## Computed minimum direct gaps across crystals of space group C2 that contain carbon

Calculated with PBE in VASP 6.6.1, the minimum direct gaps of 12 crystals of space group C2 that contain carbon are collected in the table below. The mean atomic mass column is derived from each formula rather than computed.

| crystal | mean atomic mass (u) | minimum direct gap (eV) |
|---|---|---|
| Ge3Pb2C5 | 69.2 | 0.936 |
| Mg2Te3C2O3 | 50.3 | 1.238 |
| Cu4SiCO6 | 32.5 | 1.531 |
| Mg2Se3C2O3 | 35.8 | 2.260 |
| SnCO4 | 32.5 | 2.284 |
| SiSn2CO8 | 33.8 | 2.499 |
| Na4SiCO6 | 19.0 | 2.850 |
| NaLiC2 | 13.5 | 3.464 |
| Na4ZrCO6 | 24.3 | 3.593 |
| GeC2O6 | 21.4 | 4.514 |
| Si3C2O10 | 17.9 | 5.975 |
| Si2CO6 | 18.2 | 6.241 |

In most pairs, the crystal with the larger minimum direct gap has the lower mean atomic mass. Na4ZrCO6 and Na4SiCO6 run against this tendency: Na4ZrCO6 has the larger minimum direct gap (3.593 eV against 2.850 eV), yet its mean atomic mass is higher, 24.3 u against 19.0 u. Si2CO6 has the largest minimum direct gap, 6.241 eV, while Ge3Pb2C5 has the smallest, 0.936 eV.